### Results for crystals of space group I4_1/a: effective electron mass, lattice parameter c and heat capacity at 300 K

Calculated with PBEsol in VASP 6.6.1, the effective electron mass, lattice parameter c and heat capacity at 300 K of 11 crystals of space group I4_1/a are collected in the table below.

```
crystal,electron mass (mₑ),c (Å),isobaric heat capacity at 300 K (J/(K·mol of atoms))
ZrHfO4,0.80,10.307,19.3
ZrGeO4,0.85,10.535,18.2
SnSiO4,0.27,10.696,17.0
GeSnO4,0.16,10.712,18.5
InAsO4,0.19,11.129,18.6
CaWO4,3.42,11.253,19.1
CaMoO4,2.67,11.306,19.2
NaReO4,3.26,11.548,20.2
BiAsO4,0.58,11.646,19.4
SrWO4,2.92,11.842,19.4
WPbO4,0.97,11.908,20.0
```

Of all entries, NaReO4 has the highest heat capacity at 300 K, at 20.2 J/(K·mol of atoms), and SnSiO4 the lowest, at 17.0 J/(K·mol of atoms). The table shows a tendency for a higher heat capacity at 300 K to go along with a larger lattice parameter c. Compared with GeSnO4, ZrHfO4 has the higher heat capacity at 300 K (19.3 J/(K·mol of atoms) against 18.5 J/(K·mol of atoms)), yet its lattice parameter c, at 10.307 Å against 10.712 Å, is smaller.